# Computed elastic constant C12, Young's modulus and elastic constant C33 of selected crystals of space group P4/mmm

Calculations with PET-MAD-S 1.6 in UPET provided the elastic constant C12, Young's modulus and elastic constant C33 of the 17 crystals of space group P4/mmm in the table.

```json
[
  {"crystal": "HfWCN", "C12 (GPa)": 289.4, "Young's modulus (GPa)": 312, "C33 (GPa)": 507},
  {"crystal": "PtRhMo6", "C12 (GPa)": 210.2, "Young's modulus (GPa)": 162, "C33 (GPa)": 255},
  {"crystal": "HfTaC2", "C12 (GPa)": 205.2, "Young's modulus (GPa)": 390, "C33 (GPa)": 570},
  {"crystal": "Ni2SO", "C12 (GPa)": 141.2, "Young's modulus (GPa)": 144, "C33 (GPa)": 299},
  {"crystal": "VAu3", "C12 (GPa)": 105.3, "Young's modulus (GPa)": 93, "C33 (GPa)": 152},
  {"crystal": "GaPb2SbO6", "C12 (GPa)": 104.8, "Young's modulus (GPa)": 234, "C33 (GPa)": 253},
  {"crystal": "CuPt2W", "C12 (GPa)": 101.9, "Young's modulus (GPa)": 281, "C33 (GPa)": 308},
  {"crystal": "Ta3Nb", "C12 (GPa)": 94.2, "Young's modulus (GPa)": 82, "C33 (GPa)": 155},
  {"crystal": "CdHgTeS", "C12 (GPa)": 53.2, "Young's modulus (GPa)": 73, "C33 (GPa)": 79},
  {"crystal": "LiCuH2", "C12 (GPa)": 40.6, "Young's modulus (GPa)": 120, "C33 (GPa)": 122},
  {"crystal": "Sc2PBr3", "C12 (GPa)": 32.2, "Young's modulus (GPa)": 96, "C33 (GPa)": 169},
  {"crystal": "MgAl", "C12 (GPa)": 26.7, "Young's modulus (GPa)": 90, "C33 (GPa)": 105},
  {"crystal": "Cs2AuSbBr6", "C12 (GPa)": 18.8, "Young's modulus (GPa)": 24, "C33 (GPa)": 22},
  {"crystal": "Rb2SnPbI6", "C12 (GPa)": 18.3, "Young's modulus (GPa)": 18, "C33 (GPa)": 38},
  {"crystal": "HfTeF2", "C12 (GPa)": 11.9, "Young's modulus (GPa)": 100, "C33 (GPa)": 287},
  {"crystal": "Cs3K2Cl5", "C12 (GPa)": 7.0, "Young's modulus (GPa)": 22, "C33 (GPa)": 45},
  {"crystal": "ScH2F", "C12 (GPa)": 4.0, "Young's modulus (GPa)": 71, "C33 (GPa)": 297}
]
```

With some exceptions, the crystals with a higher Young's modulus are also those with a higher elastic constant C33. LiCuH2 and ScH2F do not follow this trend. LiCuH2 has the higher Young's modulus (120 GPa against 71 GPa), but its elastic constant C33 is lower (122 GPa against 297 GPa). Among the listed crystals, the Young's modulus is highest for HfTaC2 (390 GPa) and lowest for Rb2SnPbI6 (18 GPa). The mean Young's modulus is 267 GPa over the 3 entries that contain hafnium and 108 GPa over all other entries.